# Crystals of space group Pmm2 that contain molybdenum, with calculated maximum zone-centre phonon frequency without LO shift, lattice parameter c, volume per atom and minimum optical phonon frequency

Each row of the table is one of 6 crystals of space group Pmm2 that contain molybdenum, and the columns give its maximum zone-centre phonon frequency without LO shift, lattice parameter c, volume per atom and minimum optical phonon frequency. The numbers were calculated in SevenNet with SevenNet-0.

```
crystal    max. phonon at Γ, no LO shift (cm⁻¹)   c (Å)  volume per atom (Å³)  min. optical phonon at Γ (cm⁻¹)
WMoO6                                       845  3.9764                 14.52                           −189.4
NiPtMo2                                     201  4.8671                 14.50                             70.3
Ru11Mo                                      240  4.7659                 14.17                           −114.6
TaW2MoC4                                    690  5.1424                 10.86                             71.6
VW2MoC4                                     744  5.0216                 10.21                             94.2
Cr2RuMoN4                                   561  4.8398                  9.24                             52.6
```

The largest lattice parameter c here is that of TaW2MoC4, 5.1424 Å, and the smallest is that of WMoO6, 3.9764 Å. Across the table, a higher minimum optical phonon frequency tends to go with a larger lattice parameter c. VW2MoC4 and TaW2MoC4 are an example where the tendency fails: the minimum optical phonon frequency of VW2MoC4 is higher (94.2 cm⁻¹ against 71.6 cm⁻¹), and still its lattice parameter c, 5.0216 Å, is smaller than the 5.1424 Å found for TaW2MoC4.

Negative entries in the phonon frequency table are how we record imaginary frequencies. An imaginary frequency means the structure is not stable in this form.